Bulk modulus, density, Poisson's ratio and elastic constant C33 of crystals that contain carbon

The table below lists the bulk modulus, density, Poisson's ratio and elastic constant C33 of 13 crystals that contain carbon, calculated with SevenNet-0 in SevenNet 0.13.0.

```json
[
  {"crystal": "GeSnCO (R3m)", "bulk modulus (GPa)": 102.89, "density (g/cm³)": 5.875, "Poisson's ratio": 0.41, "C33 (GPa)": 123.0},
  {"crystal": "Zr4TiC2N3 (I4/mmm)", "bulk modulus (GPa)": 228.13, "density (g/cm³)": 6.571, "Poisson's ratio": 0.27, "C33 (GPa)": 477.8},
  {"crystal": "Nb6PC5 (P-31m)", "bulk modulus (GPa)": 228.58, "density (g/cm³)": 7.287, "Poisson's ratio": 0.42, "C33 (GPa)": 346.6},
  {"crystal": "CrMoC2 (P-3m1)", "bulk modulus (GPa)": 257.59, "density (g/cm³)": 7.372, "Poisson's ratio": 0.34, "C33 (GPa)": 598.2},
  {"crystal": "TiTa3Cr2C6 (P3)", "bulk modulus (GPa)": 192.69, "density (g/cm³)": 9.620, "Poisson's ratio": 0.39, "C33 (GPa)": 344.4},
  {"crystal": "Hf2TiC3 (I4/mmm)", "bulk modulus (GPa)": 262.05, "density (g/cm³)": 10.268, "Poisson's ratio": 0.26, "C33 (GPa)": 541.4},
  {"crystal": "TiWC2 (P4/mmm)", "bulk modulus (GPa)": 342.56, "density (g/cm³)": 10.296, "Poisson's ratio": 0.38, "C33 (GPa)": 784.0},
  {"crystal": "VWC2 (P-6m2)", "bulk modulus (GPa)": 310.08, "density (g/cm³)": 10.858, "Poisson's ratio": 0.33, "C33 (GPa)": 746.0},
  {"crystal": "Hf2PC (P-3m1)", "bulk modulus (GPa)": 164.91, "density (g/cm³)": 10.877, "Poisson's ratio": 0.31, "C33 (GPa)": 294.2},
  {"crystal": "TaNbC2 (P4/mmm)", "bulk modulus (GPa)": 307.34, "density (g/cm³)": 10.901, "Poisson's ratio": 0.31, "C33 (GPa)": 612.3},
  {"crystal": "TaMoC2 (P-3m1)", "bulk modulus (GPa)": 302.79, "density (g/cm³)": 11.123, "Poisson's ratio": 0.33, "C33 (GPa)": 582.7},
  {"crystal": "TaNbC (R3m)", "bulk modulus (GPa)": 235.22, "density (g/cm³)": 11.130, "Poisson's ratio": 0.37, "C33 (GPa)": 357.2},
  {"crystal": "Hf4WC5 (R-3m)", "bulk modulus (GPa)": 269.54, "density (g/cm³)": 13.178, "Poisson's ratio": 0.30, "C33 (GPa)": 389.1}
]
```

In this set, a higher elastic constant C33 generally comes with a higher bulk modulus, although the relation is not strict. Compare Zr4TiC2N3 and TaNbC. The elastic constant C33 of Zr4TiC2N3 (477.8 GPa) is higher than that of TaNbC (357.2 GPa), but the bulk modulus of Zr4TiC2N3 (228.13 GPa) is lower than that of TaNbC (235.22 GPa). The tendency fails for CrMoC2 and Hf4WC5 as well. Although CrMoC2 is the one with the higher elastic constant C33, at 598.2 GPa versus 389.1 GPa, its bulk modulus of 257.59 GPa is lower than the 269.54 GPa of Hf4WC5. TiWC2 has the highest elastic constant C33 in the set, at 784.0 GPa, while the lowest elastic constant C33 belongs to GeSnCO, at 123.0 GPa. If we split the table into crystals that contain tungsten and those that do not, the 3 in the first group have a mean elastic constant C33 of 639.7 GPa and the rest a mean of 427.8 GPa.